Computed degree of spin polarisation near the Fermi level, mean nearest-neighbour distance, maximum atomic spin moment and formation energy for a set of crystals of space group R3m that contain platinum

This table contains calculated degree of spin polarisation near the Fermi level, mean nearest-neighbour distance, maximum atomic spin moment and formation energy for 8 crystals of space group R3m that contain platinum. Method: PBE. Code: unnamed code.

```
crystal,degree of spin polarisation (%),mean nearest-neighbour distance (Å),max. spin moment of an atom (μB),formation energy (eV/atom)
MnCrCd2Pt2,22,2.71,4.083,0.095
VCrCd2Pt2,50,2.67,3.508,0.148
Ni2Pd2Pt3,46,2.65,0.896,0.017
CrCd2NiPt2,15,2.65,3.292,0.200
CrCd2FePt2,11,2.64,3.416,0.204
Co3Cu2Pt3,50,2.57,2.004,0.007
Fe2Co3Pt3,63,2.56,2.866,0.013
Co3Ni2Pt3,66,2.55,1.983,0.027
```

The formation energy ranges from 0.007 eV/atom for Co3Cu2Pt3 to 0.204 eV/atom for CrCd2FePt2. The table shows a broad inverse relation between formation energy and degree of spin polarisation near the Fermi level: a higher formation energy usually accompanies a lower degree of spin polarisation near the Fermi level. The trend does not hold for Co3Ni2Pt3 relative to Co3Cu2Pt3: formation energy 0.027 eV/atom against 0.007 eV/atom, degree of spin polarisation near the Fermi level 66 % against 50 %. The crystal with the higher formation energy thus has the higher degree of spin polarisation near the Fermi level. For the 4 members that contain cadmium, the mean formation energy is 0.162 eV/atom. For all other members it is 0.016 eV/atom.